Computed values of bulk modulus, longitudinal speed of sound and transverse speed of sound for crystals of space group Cmc2_1

For this report, the bulk modulus, longitudinal speed of sound and transverse speed of sound of 16 crystals of space group Cmc2_1 were calculated with PET-OMat-S using UPET, and the results are collected in the following table.

```
crystal      bulk modulus (GPa)  longitudinal speed of sound (km/s)  transverse speed of sound (km/s)
B3P2N                       198                               11.97                               7.7
Zr2TaCo2Si3                 172                                6.25                               3.6
Al2InAs3                     60                                4.93                               2.8
Pd4Si3Ge                    135                                5.04                               2.5
Al2InN3                     165                                7.89                               4.6
CrMo2N3                     291                                7.97                               4.6
Al2InP3                      74                                6.32                               3.6
TaNbN2                      332                                7.43                               4.4
Ag2GeTe3                     39                                3.08                               1.4
Na6ZnSe2S2                   28                                4.00                               2.1
ZrTi3Si4                    142                                7.55                               4.4
Pd3PtGe4                    127                                4.32                               2.1
Al3P2N                      107                                8.42                               4.7
Li2La2Si2Pb                  54                                4.18                               2.4
MgCdHgO3                     92                                4.22                               1.8
CsKTe3                       12                                2.13                               1.1
```

At 7.7 km/s, the transverse speed of sound of B3P2N is the highest in the table, whereas CsKTe3 has the lowest transverse speed of sound, with 1.1 km/s. In most cases, the crystals with a higher transverse speed of sound are also the ones whose longitudinal speed of sound is higher, so the two properties tend to rise together. One exception can be seen when comparing Na6ZnSe2S2 with MgCdHgO3. Although Na6ZnSe2S2 has the higher transverse speed of sound (2.1 km/s against 1.8 km/s), its longitudinal speed of sound of 4.00 km/s is lower than that of MgCdHgO3, which is 4.22 km/s. When only one element is changed down a group, as in Al2InN3 4.6 km/s, Al2InP3 3.6 km/s, Al2InAs3 2.8 km/s, the transverse speed of sound goes down at every step.